### Computed lattice parameter a and lattice parameter b for a set of crystals of space group F222 that contain silicon

Calculated lattice parameter a and lattice parameter b are given below for 9 crystals of space group F222 that contain silicon. All values were obtained with SevenNet-l3i5 using SevenNet.

```
crystal	a (Å)	b (Å)
TiPdSi	4.8884	8.3976
TiPtSi	4.8723	8.3876
TiTaSi4	4.8161	8.3270
TiVSi2Ge2	4.7864	8.3640
TiNbSi4	4.8264	8.2907
TiSiGe	4.9144	8.4407
CuAuHg2Si2	5.5218	8.3620
TiMoSi4	4.6689	8.3427
TiVSi4	4.6479	8.0735
```

Crystals with a larger lattice parameter a generally have a larger lattice parameter b as well, though not without exception. The tendency does not hold for TiNbSi4 and TiVSi2Ge2. Although TiNbSi4 has a larger lattice parameter a (4.8264 Å, against 4.7864 Å for TiVSi2Ge2), its lattice parameter b of 8.2907 Å is smaller than the 8.3640 Å of TiVSi2Ge2. In terms of lattice parameter a, CuAuHg2Si2 comes top with 5.5218 Å and TiVSi4 bottom with 4.6479 Å.